Using UPET 0.3.1 with PET-OMat-S, we computed elastic constant C13 and density for 18 crystals that contain cobalt. The values follow.

| crystal | C13 (GPa) | density (g/cm³) |
|---|---|---|
| V2CoNi2Si4 (P3m1) | 128.2 | 5.327 |
| CoRuSi4 (P4/mmm) | 152.1 | 5.356 |
| CoPdSi2Ge2 (R-3m) | 86.2 | 6.503 |
| Al3CoNiRu (P3m1) | 96.5 | 6.683 |
| CoPtSi4 (P4/mmm) | 129.8 | 7.034 |
| FeCoB2 (I-4m2) | 182.1 | 7.164 |
| FeCoP (P-62m) | 128.9 | 7.384 |
| VFe5Co4 (P4/mmm) | 144.5 | 8.110 |
| CoCu3 (R-3m) | 88.0 | 8.974 |
| Al3CoPtRu (P4mm) | 123.9 | 9.076 |
| Co2NiAg (P4mm) | 125.5 | 9.395 |
| TmCo3Ag2 (P6/mmm) | 65.6 | 9.641 |
| CoCu2Au3Sn6 (P-3m1) | 61.2 | 9.800 |
| Co2Rh2Ru (I4/mmm) | 137.6 | 10.989 |
| TaNbCo4 (R-3m) | 123.9 | 11.162 |
| Ta2Co9W (R3m) | 126.8 | 12.573 |
| Co3Ni3Pt2 (P4mm) | 117.3 | 12.722 |
| CoNiPt2 (P3m1) | 141.5 | 15.505 |

With 182.1 GPa, FeCoB2 tops the table in elastic constant C13. At the bottom is CoCu2Au3Sn6, with 61.2 GPa. Across these crystals, the elastic constant C13 says little about the density.